Crystals that contain hafnium and their Drude plasma energy, product of resistivity and mean free path, density and volume per atom

Each of the 7 crystals that contain hafnium below appears with its Drude plasma energy, product of resistivity and mean free path, density and volume per atom, computed with PBEsol in VASP 6.6.1.

<table>
<tr><th>crystal</th><th>Drude plasma energy (eV)</th><th>resistivity × mean free path (×10⁻¹⁶ Ω m²)</th><th>density (g/cm³)</th><th>volume per atom (Å³)</th></tr>
<tr><td>Hf2NbCN2 (I4mm)</td><td>6.8</td><td>8.821</td><td>11.97</td><td>11.3</td></tr>
<tr><td>Hf2NbC3 (Immm)</td><td>5.3</td><td>12.340</td><td>11.44</td><td>11.8</td></tr>
<tr><td>HfC (rock salt)</td><td>3.5</td><td>27.294</td><td>12.96</td><td>12.2</td></tr>
<tr><td>Hf3N2 (R-3m)</td><td>3.2</td><td>21.476</td><td>13.82</td><td>13.5</td></tr>
<tr><td>HfTi3 (Imm2)</td><td>3.8</td><td>12.025</td><td>7.46</td><td>17.9</td></tr>
<tr><td>Hf2Al (I4/mcm)</td><td>3.7</td><td>12.731</td><td>10.76</td><td>19.8</td></tr>
<tr><td>YHf3 (Imm2)</td><td>3.2</td><td>19.537</td><td>11.18</td><td>23.2</td></tr>
</table>

Among these crystals, the largest volume per atom belongs to YHf3, at 23.2 Å³, and the smallest to Hf2NbCN2, at 11.3 Å³. On the whole, the Drude plasma energy runs against the volume per atom, with a larger volume per atom usually accompanied by a lower Drude plasma energy. For HfTi3 and HfC, the tendency is reversed. Although HfTi3 has the larger volume per atom (17.9 Å³ against 12.2 Å³), its Drude plasma energy of 3.8 eV is higher than that of HfC, 3.5 eV. A mean volume per atom of 11.8 Å³ holds for the 3 crystals that contain carbon, against 18.6 Å³ for all others.